Minimum direct gap, ionisation energy and electron affinity of films with (010) faces

The table holds minimum direct gap, ionisation energy and electron affinity for 13 films with (010) faces. The values come from PBEsol calculations run in Quantum ESPRESSO 7.5.

| crystal | crystal structure | film | minimum direct gap (eV) | ionisation energy (eV) | electron affinity (eV) |
|---|---|---|---|---|---|
| SiGeO4(010) | P2_1/c | 8.7 Å | 2.92 | 8.47 | 5.555 |
| CaZnF4(010) | Cmmm | 7.1 Å | 4.81 | 8.09 | 3.273 |
| HfTiO4(010) | Pc | 15.8 Å | 3.32 | 7.93 | 4.762 |
| TiGeO4(010) | Cmmm | 12.9 Å | 1.37 | 7.79 | 6.422 |
| VTlO3(010) | Pbcm | 21.9 Å | 2.67 | 6.95 | 4.291 |
| Hg2SeS(010) | Cm | 10.6 Å | 0.67 | 5.45 | 4.787 |
| Ga2AsN(010) | Cm | 5.3 Å | 1.37 | 5.37 | 4.201 |
| CdHg2Te3(010) | Imm2 | 20.8 Å | 0.31 | 4.98 | 4.677 |
| AlBN2(010) | Cm | 4.0 Å | 1.05 | 4.84 | 3.790 |
| ZnHg2Te2S(010) | Imm2 | 4.4 Å | 1.00 | 4.75 | 3.754 |
| Al2BAs3(010) | – | 11 Å, As at the surface | 0.74 | 4.62 | 4.103 |
| SiGe(010) | Imm2 | 6.5 Å, H-capped | 1.03 | 4.59 | 3.869 |
| ScAl2InN4(010) | – | 12 Å, Sc at the surface | 1.28 | 3.61 | 2.326 |

Of all entries, CaZnF4(010) has the largest minimum direct gap, at 4.81 eV, and CdHg2Te3(010) the smallest, at 0.31 eV. Where the ionisation energy is higher, the minimum direct gap is mostly larger too. Hg2SeS(010) goes against this: its ionisation energy is higher than that of ScAl2InN4(010) (5.45 eV against 3.61 eV), yet its minimum direct gap is smaller (0.67 eV against 1.28 eV). Compare HfTiO4(010) and TiGeO4(010): ionisation energy 7.93 eV and 7.79 eV, minimum direct gap 3.32 eV and 1.37 eV. Similar in one, clearly apart in the other. Mean minimum direct gap: 0.66 eV for the 3 crystals that contain mercury, 2.06 eV for the rest.